Comparing films with (11-20) faces by ionisation energy, minimum direct gap and electron affinity

Using GPAW 26.7.0 and RPBE, we calculated the ionisation energy, minimum direct gap and electron affinity for 13 films with (11-20) faces, and the table shows the results. The structures themselves were not relaxed in these calculations. That step had been done earlier with PBE.

| crystal | crystal structure | film | ionisation energy (eV) | minimum direct gap (eV) | electron affinity (eV) |
|---|---|---|---|---|---|
| Li2ClF(11-20) | P3m1 | 7.1 Å | 7.2 | 5.6 | 1.559 |
| ZnBeSe2(11-20) | P3m1 | 3.9 Å | 6.1 | 3.8 | 2.370 |
| LaLuO3(11-20) | – | 8 Å, La at the surface | 3.9 | 2.8 | 1.334 |
| MgCd2Te3(11-20) | P3m1 | 4.7 Å | 5.5 | 2.5 | 3.018 |
| GaAlN2(11-20) | P3m1 | 6.3 Å | 5.7 | 2.2 | 3.466 |
| HgCdSe2(11-20) | P3m1 | 4.4 Å | 5.6 | 1.8 | 3.846 |
| InCuSeS(11-20) | R3m | 4.0 Å | 5.1 | 1.5 | 3.608 |
| InCuTe2(11-20) | P3m1 | 4.4 Å | 4.8 | 1.2 | 3.637 |
| Cd2AsCl(11-20) | P3m1 | 6.7 Å | 5.1 | 1.1 | 4.006 |
| GaAlSb2(11-20) | P3m1 | 11.0 Å | 4.8 | 1.1 | 3.786 |
| Ge(11-20) | P6_3/mmc | 12.2 Å, H-capped | 4.2 | 1.0 | 3.276 |
| AlIn2AsP2(11-20) | P3m1 | 6.2 Å | 5.1 | 0.8 | 4.380 |
| Si2GeC(11-20) | P3m1 | 8.7 Å | 4.4 | 0.3 | 4.232 |

A larger minimum direct gap mostly comes with a smaller electron affinity. Compare HgCdSe2(11-20) with Ge(11-20). HgCdSe2(11-20) has a larger minimum direct gap, 1.8 eV against 1.0 eV, and still its electron affinity, at 3.846 eV, is larger than that of Ge(11-20), at 3.276 eV. Of all the crystals here, Li2ClF(11-20) has the largest minimum direct gap (5.6 eV) and Si2GeC(11-20) the smallest (0.3 eV).